**Worked example with crystals of space group P-4m2: minimum direct gap and lattice parameter c**

Below you will find 6 crystals of space group P-4m2. Their minimum direct gap and lattice parameter c were calculated with PW91, and Quantum ESPRESSO 7.5 was the program used.

```
crystal,minimum direct gap (eV),c (Å)
Ga2AsP,0.77,5.62
ZrHfO4,4.35,5.25
YTaO4,2.87,5.43
Cd2TeSe,0.35,6.39
LuNbO4,2.13,5.32
Na2LiInP2,0.41,7.09
```

Next, compare minimum direct gap and lattice parameter c. In this table, a larger minimum direct gap usually goes along with a smaller lattice parameter c. Exceptions do occur, such as YTaO4 compared with LuNbO4. With 2.87 eV against 2.13 eV, YTaO4 has the larger minimum direct gap, but its lattice parameter c (5.43 Å) is larger than that of LuNbO4 (5.32 Å).